Below, the table shows the band gap, density and mean nearest-neighbour distance of 18 crystals of space group Fm-3m, as we calculate them with AM05 in SIESTA.

```
crystal     band gap (eV)  density (g/cm³)  mean nearest-neighbour distance (Å)
Cs2InCuBr6           0.00            4.958                                2.871
Sr2FeWSe6            0.00            6.124                                2.662
Cs2CrF6              0.00            3.999                                2.134
KCr2TlF6             0.00            5.307                                2.254
Au3W                 0.00           19.459                                2.779
Ca6SiSnO2            0.00            3.277                                2.564
YH3                  0.00            4.582                                2.212
AuW3                 0.00           19.379                                2.751
K2PtI6               0.19            4.830                                2.976
Sr2NiMoO6            0.43            5.879                                2.096
CsRbCd2Br6           0.53            4.483                                3.004
K2PtBr6              0.99            4.450                                2.743
Cs2SnBr6             1.18            4.500                                2.906
Cs2PtBr6             1.21            5.211                                2.766
K2PtCl6              1.74            3.382                                2.581
Rb2TeCl6             2.49            2.922                                2.833
K2PtH6               4.04            3.409                                1.928
K2NaScF6             6.91            2.772                                2.238
```

- The mean nearest-neighbour distance ranges from 1.928 Å for K2PtH6 up to 3.004 Å for CsRbCd2Br6.
- The mean nearest-neighbour distance does not follow the density in any clear way here.
- Here only one element changes, each time to the one below it in the same group, and the mean nearest-neighbour distance grows every time (K2PtCl6 2.581 Å, K2PtBr6 2.743 Å, K2PtI6 2.976 Å).